Computed minimum direct gap, surface energy, electron affinity and ionisation energy of films with (001) faces that contain sulfur

For 15 films with (001) faces that contain sulfur, the minimum direct gap, surface energy, electron affinity and ionisation energy were calculated with PBEsol in VASP and collected in the table below.

| crystal | crystal structure | film | minimum direct gap (eV) | surface energy (J/m²) | electron affinity (eV) | ionisation energy (eV) |
|---|---|---|---|---|---|---|
| TaCuS3(001) | Pnma | 17.5 Å | 0.3 | 0.216 | 5.2 | 5.529 |
| OsS2(001) | Pa-3 | 11.2 Å | 0.4 | 1.628 | 4.6 | 4.977 |
| PbS(001) | rock salt | 8.9 Å | 0.9 | 0.305 | 3.6 | 4.432 |
| BaZrS3(001) | Pnma | 13.9 Å | 1.0 | 0.597 | 4.8 | 5.745 |
| ZrS2(001) | P2_1/c | 12.4 Å | 1.1 | 0.908 | 4.5 | 5.440 |
| Cu2S(001) | P4_32_12 | 7.8 Å | 1.3 | 0.618 | 3.8 | 4.699 |
| AlGaS3(001) | C2/m | 20.3 Å | 1.4 | 0.683 | 5.3 | 6.522 |
| PtS2(001) | Pnnm | 3.7 Å | 1.6 | 0.113 | 4.0 | 4.790 |
| Na3AsS4(001) | I-43m | 14.0 Å | 1.7 | 0.297 | 4.3 | 5.945 |
| Na2S(001) | Pnma | 12.5 Å | 1.9 | 0.409 | 2.0 | 3.919 |
| K3SbS4(001) | I-43m | 19.2 Å | 2.1 | 0.248 | 3.7 | 5.800 |
| Pb2P2S7(001) | C2 | 7.3 Å | 2.2 | 0.139 | 3.8 | 5.860 |
| CaS(001) | rock salt | 8.5 Å | 2.4 | 0.494 | 2.5 | 4.832 |
| ZnS(001) | P4_2/mnm | 15.2 Å | 2.4 | 0.549 | 3.7 | 6.031 |
| La2SO6(001) | C2/c | 7.9 Å | 4.1 | 0.771 | 1.0 | 4.960 |

Where the electron affinity was larger, the minimum direct gap was mostly smaller. Not every pair followed it. Na3AsS4(001) had a larger electron affinity than PbS(001) (4.3 eV against 3.6 eV), but a minimum direct gap of 1.7 eV, which was larger than the 0.9 eV of PbS(001). Likewise, ZnS(001) had a larger electron affinity than Na2S(001), 3.7 eV compared with 2.0 eV. Its minimum direct gap, at 2.4 eV, was nevertheless larger than the 1.9 eV recorded for Na2S(001). The largest minimum direct gap in the table belonged to La2SO6(001) (4.1 eV), the smallest to TaCuS3(001) (0.3 eV).